What follows is a table of maximum atomic spin moments for 13 crystals of space group Pmm2, computed with VASP at the PBE level. The mean atomic mass in the table is not a result of the calculations but follows directly from the chemical formula.

```
crystal     mean atomic mass (u)  max. spin moment of an atom (μB)
Ba3NiAgHg9                   170                              0.00
Ag2PtIr                      151                              0.17
Zr3Hf4Mn                     130                              3.37
Lu4FeGe8                     103                              0.79
InNi6Pb                       84                              0.00
Lu4Ni2C5                      80                              0.00
MnCu2SnSe4                    77                              4.09
TaCo8NiMo2                    75                              0.41
ZnFe2Pd                       71                              2.61
Ti2TaCo8Ni                    67                              1.09
TiTaN2                        64                              0.00
Co11Ru                        62                              1.66
ZrTaAl4Co6                    61                              0.59
```

There is no evident connection between the mean atomic mass and the maximum atomic spin moment of the crystals listed here. The 5 crystals that contain nickel have a mean maximum atomic spin moment of 0.30 μB, compared with 1.66 μB for the rest.